Computed band gap and formation energy of crystals of space group R-3c

This table covers 11 crystals of space group R-3c. The columns give band gap and formation energy, calculated with r2SCAN using VASP.

```
crystal  band gap (eV)  formation energy (eV/atom)
Sr3As2            1.27                     -1.3141
Ag2F3             0.00                     -1.2198
Sc2Se3            1.47                     -1.9345
TaCu5             0.00                      0.1690
MgSiO3            4.61                     -2.8048
Fe3C              0.00                      0.1332
MgCO3             5.73                     -2.2500
Zr3C2             0.00                     -0.7784
MgGeO3            3.25                     -2.1797
LiNbO3            2.97                     -2.8274
LaYO3             4.93                     -3.7781
```

Each step down the group in MgCO3 5.73 eV, MgSiO3 4.61 eV, MgGeO3 3.25 eV brings a drop in the band gap. The band gap and the formation energy tend to move in opposite directions. The tendency does not hold for MgCO3 and LiNbO3. MgCO3 has a larger band gap (5.73 eV vs. 2.97 eV). Its formation energy is nonetheless higher (-2.2500 eV/atom vs. -2.8274 eV/atom).